The 7 point defects in crystals that contain tin in the table are listed with their maximum gap near the Fermi level and defect formation energy. These were obtained from calculations with r2SCAN+D3(BJ) in the unnamed code.

| crystal | crystal structure | defect | max. gap near the Fermi level (eV) | defect formation energy (eV) |
|---|---|---|---|---|
| Ti2Sn3Se4S6 | P3m1 | Se-on-S antisite (site 4 of 6), cell of 45 atoms | 0.325 | 0.3 |
| Si3SnC4 | P-43m | Sn-on-Si antisite, cell of 64 atoms | 1.951 | 2.4 |
| MgSnO2 | Pm | Mg vacancy (site 1 of 3), cell of 23 atoms | 1.245 | 5.4 |
| Sn2SeS3 | P-3m1 | S vacancy, cell of 35 atoms | 0.717 | 2.2 |
| PtSnSe2S2 | P3m1 | O interstitial, cell of 25 atoms | 0.625 | -0.8 |
| Si3SnO8 | Immm | O vacancy (site 2 of 3), cell of 47 atoms | 3.199 | 6.9 |
| SnPbO3 | Cmcm | O vacancy (site 2 of 2), cell of 29 atoms | 1.524 | 4.3 |

In the table, the O vacancy in Si3SnO8 has the largest maximum gap near the Fermi level, at 3.199 eV, and the Se-on-S antisite in Ti2Sn3Se4S6 has the smallest maximum gap near the Fermi level, at 0.325 eV. A larger maximum gap near the Fermi level generally goes with a higher defect formation energy. Compare the Sn-on-Si antisite in Si3SnC4 with the Mg vacancy in MgSnO2: the maximum gap near the Fermi level is 1.951 eV and 1.245 eV, so the Sn-on-Si antisite in Si3SnC4 has the larger maximum gap near the Fermi level. The defect formation energy of the Sn-on-Si antisite in Si3SnC4 (2.4 eV) is nevertheless lower than that of the Mg vacancy in MgSnO2 (5.4 eV). The 3 crystals that contain sulfur have a mean maximum gap near the Fermi level of 0.556 eV. The others have a mean of 1.980 eV. The defects considered carry no charge, and the reference for exchanged atoms is the pure elements.